# Crystals that contain phosphorus, with calculated Poisson's ratio, density and longitudinal speed of sound

The following 9 crystals that contain phosphorus were calculated with PET-MAD-S 1.6+D3(BJ) in UPET, and the table reports their Poisson's ratio, density and longitudinal speed of sound.

| crystal | structure | Poisson's ratio | density (g/cm³) | longitudinal speed of sound (km/s) |
|---|---|---|---|---|
| In3As2P | I-4m2 | 0.315 | 5.37 | 4.197 |
| In10SbAsP8 | Pm | 0.308 | 5.01 | 4.468 |
| AlGa4Sb3AsP | Cm | 0.251 | 5.09 | 4.598 |
| Ta2Nb4AsP5 | Imm2 | 0.252 | 8.39 | 6.031 |
| Al4As3P | P-43m | 0.257 | 3.43 | 6.124 |
| Al5As3P2 | Imm2 | 0.255 | 3.24 | 6.375 |
| Al2AsP | P-4m2 | 0.256 | 3.10 | 6.545 |
| Al2AsP | R3m | 0.257 | 3.10 | 6.566 |
| Al2BAsP2 | I-4m2 | 0.242 | 3.13 | 7.530 |

Taken as a whole, the entries with a higher longitudinal speed of sound show a lower density in most cases. One departure concerns Ta2Nb4AsP5 and In10SbAsP8. The longitudinal speed of sound is 6.031 km/s for Ta2Nb4AsP5 and 4.468 km/s for In10SbAsP8, while the density is 8.39 g/cm³ and 5.01 g/cm³ respectively, so the density of Ta2Nb4AsP5 is higher despite the higher longitudinal speed of sound. A mean density of 3.52 g/cm³ is found for the 6 crystals that contain aluminium, against 6.26 g/cm³ for all other entries.